## Change in volume per atom, density of states near the Fermi level and distance to the site's neighbours results for point defects in crystals that contain nitrogen

This record gives calculated change in volume per atom, density of states near the Fermi level and distance to the site's neighbours for 13 point defects in crystals that contain nitrogen. The calculations were run in the unnamed plane-wave code with r2SCAN.

<table>
<tr><th>crystal</th><th>crystal structure</th><th>defect</th><th>change in volume (%)</th><th>DOS within 0.4 eV of the Fermi level (states/eV per atom)</th><th>mean distance to neighbours (Å)</th></tr>
<tr><td>Ti3NbAl2N2</td><td>P3m1</td><td>Bi-doped, cell of 32 atoms</td><td>3.9</td><td>0.411</td><td>2.678</td></tr>
<tr><td>ZrN</td><td>rock salt</td><td>Se-doped, cell of 54 atoms</td><td>2.5</td><td>0.330</td><td>2.549</td></tr>
<tr><td>WN</td><td>wurtzite</td><td>Sb-doped, cell of 36 atoms</td><td>2.0</td><td>0.491</td><td>2.478</td></tr>
<tr><td>Hf2TiNb3N6</td><td>P3m1</td><td>Se-doped, cell of 48 atoms</td><td>3.0</td><td>0.309</td><td>2.434</td></tr>
<tr><td>Nb4N5</td><td>I4/m</td><td>20% P</td><td>11.4</td><td>0.431</td><td>2.404</td></tr>
<tr><td>Zr2CN</td><td>R-3m</td><td>B-doped, cell of 32 atoms</td><td>0.8</td><td>0.254</td><td>2.350</td></tr>
<tr><td>NbN</td><td>WC type</td><td>Cu-doped, cell of 36 atoms</td><td>-0.6</td><td>0.171</td><td>2.321</td></tr>
<tr><td>WMoN2</td><td>P6_3/mmc</td><td>S-doped, cell of 32 atoms</td><td>2.8</td><td>0.417</td><td>2.317</td></tr>
<tr><td>ZrHf2Ti2N5</td><td>C2/m</td><td>Nb-doped, cell of 30 atoms</td><td>0.7</td><td>0.360</td><td>2.278</td></tr>
<tr><td>NbMo3C2N2</td><td>P3m1</td><td>O-doped, +1.2% biaxial strain in the (0001) plane, cell of 32 atoms</td><td>0.1</td><td>0.309</td><td>2.276</td></tr>
<tr><td>Nb5C2N3</td><td>P-6m2</td><td>B-doped, cell of 40 atoms</td><td>0.6</td><td>0.442</td><td>2.267</td></tr>
<tr><td>ZrVN2</td><td>P-3m1</td><td>Ti-doped, −4.5% biaxial strain in the (0001) plane, cell of 36 atoms</td><td>-0.7</td><td>0.529</td><td>2.238</td></tr>
<tr><td>TaNb4N5</td><td>P-6m2</td><td>W-doped, cell of 40 atoms</td><td>-0.3</td><td>0.074</td><td>2.195</td></tr>
</table>

A larger change in volume per atom mostly went together with a larger distance to the site's neighbours. Against the tendency, Nb4N5 with 20% P shows a larger change in volume per atom than Se-doped ZrN (11.4 % vs. 2.5 %), while its distance to the site's neighbours is smaller (2.404 Å vs. 2.549 Å). Of all entries, Bi-doped Ti3NbAl2N2 had the largest distance to the site's neighbours (2.678 Å) and W-doped TaNb4N5 the smallest (2.195 Å).